# Calculated elastic constant C11, bulk modulus, shear modulus and density of states near the Fermi level for crystals of the Cu3Au type

This covers 8 crystals of the Cu3Au type. For each one the table gives elastic constant C11, bulk modulus, shear modulus and density of states near the Fermi level, calculated with PW91 in GPAW 26.7.0.

| crystal | C11 (GPa) | bulk modulus (GPa) | shear modulus (GPa) | DOS within 0.2 eV of the Fermi level (states/eV per atom) |
|---|---|---|---|---|
| YPb3 | 54.6 | 50 | 9 | 0.616 |
| LuAl3 | 159.0 | 79 | 61 | 0.340 |
| NiMo3 | 286.8 | 240 | 79 | 0.859 |
| Al3Rh | 199.3 | 134 | 41 | 0.337 |
| LiAl3 | 120.8 | 62 | 39 | 0.326 |
| YPt3 | 238.8 | 170 | 71 | 0.688 |
| ScAl3 | 172.6 | 85 | 66 | 0.329 |
| PtMo3 | 345.9 | 260 | 115 | 0.875 |

If you sort by density of states near the Fermi level, the shear modulus mostly rises along with it. A higher density of states near the Fermi level tends to mean a higher shear modulus. It doesn't hold for every pair. YPb3 has a density of states near the Fermi level of 0.616 states/eV per atom and ScAl3 one of 0.329 states/eV per atom. Still, the shear modulus of YPb3 (9 GPa) is lower than that of ScAl3 (66 GPa).